Crystals that contain aluminium: density and volume per atom

This file covers 12 crystals that contain aluminium. Their density and volume per atom are results of calculations with LDA in SIESTA 5.4.2, not measured values. Unlike the other columns, the mean atomic mass is obtained from the formula alone. Volumes obtained with LDA tend to be slightly smaller than measured ones, which makes the densities slightly too high.

```
crystal      structure  density (g/cm³)  volume per atom (Å³)  mean atomic mass (u)
Al2Ge2Te5        P-3m1             5.91                 26.13                  93.0
Al4GaAs5          Imm2             4.08                 22.50                  55.2
CaHfAl2O6       P4/mmm             6.53                  9.36                  36.9
Al4As3P           Amm2             3.42                 22.04                  45.5
Al2Ga2InSb5         Cm             5.16                 29.52                  91.7
AlB5P6           P-62m             2.26                 16.34                  22.2
TiAl9Ni2Pt3         R3             7.17                 15.34                  66.2
ScAl5N6            R32             3.62                 10.09                  22.0
AlIn3SbP3         Amm2             4.71                 25.85                  73.3
Al2SbAs           P3m1             4.06                 25.65                  62.7
Al2In3As3P2        R3m             4.62                 24.61                  68.5
TiAl              R-3m             3.92                 15.85                  37.4
```

Across the table, the mean atomic mass mostly rises with the volume per atom, though not in every case. The tendency does not hold for Al4As3P and TiAl9Ni2Pt3. Although the volume per atom of Al4As3P is larger (22.04 Å³ compared with 15.34 Å³), its mean atomic mass, 45.5 u, is lower than that of TiAl9Ni2Pt3, 66.2 u. Al2Ge2Te5 and Al2SbAs differ little in the volume per atom, at 26.13 Å³ and 25.65 Å³, but their mean atomic mass, 93.0 u and 62.7 u, is distinctly different.